Calculations with PET-OMat-S, performed in UPET, yield the shear modulus and minimum optical phonon frequency of the 14 crystals of space group Pm that contain nitrogen listed below.

```json
[
  {"crystal": "AlIn2SbN2", "shear modulus (GPa)": 22, "min. optical phonon at Γ (cm⁻¹)": 25.42},
  {"crystal": "AlIn2AsN2", "shear modulus (GPa)": 35, "min. optical phonon at Γ (cm⁻¹)": 40.73},
  {"crystal": "AlIn2PN2", "shear modulus (GPa)": 42, "min. optical phonon at Γ (cm⁻¹)": 49.14},
  {"crystal": "Ga4SbAs2N", "shear modulus (GPa)": 37, "min. optical phonon at Γ (cm⁻¹)": 56.09},
  {"crystal": "Al4SbAs2N", "shear modulus (GPa)": 37, "min. optical phonon at Γ (cm⁻¹)": 68.84},
  {"crystal": "AlGa4In3N8", "shear modulus (GPa)": 83, "min. optical phonon at Γ (cm⁻¹)": 75.76},
  {"crystal": "TaNb3N4", "shear modulus (GPa)": 51, "min. optical phonon at Γ (cm⁻¹)": 88.94},
  {"crystal": "AlGa3In2N6", "shear modulus (GPa)": 84, "min. optical phonon at Γ (cm⁻¹)": 91.54},
  {"crystal": "ZrHfCN", "shear modulus (GPa)": 161, "min. optical phonon at Γ (cm⁻¹)": 92.05},
  {"crystal": "ScInN2", "shear modulus (GPa)": 101, "min. optical phonon at Γ (cm⁻¹)": 102.88},
  {"crystal": "Y3Sc4AlN8", "shear modulus (GPa)": 114, "min. optical phonon at Γ (cm⁻¹)": 105.44},
  {"crystal": "Ta3Nb2VN6", "shear modulus (GPa)": 217, "min. optical phonon at Γ (cm⁻¹)": 148.68},
  {"crystal": "HfTi5C3N3", "shear modulus (GPa)": 172, "min. optical phonon at Γ (cm⁻¹)": 149.44},
  {"crystal": "TaNb2V3N6", "shear modulus (GPa)": 222, "min. optical phonon at Γ (cm⁻¹)": 167.17}
]
```

Crystals with a higher shear modulus tend to have a higher minimum optical phonon frequency as well. Of AlIn2PN2 and Al4SbAs2N, it is AlIn2PN2 that has the higher shear modulus (42 GPa, against 37 GPa for Al4SbAs2N). Its minimum optical phonon frequency, however, is lower: 49.14 cm⁻¹ against 68.84 cm⁻¹. Averaged over the 3 crystals that contain niobium, the minimum optical phonon frequency is 134.93 cm⁻¹, compared with 77.94 cm⁻¹ for the others.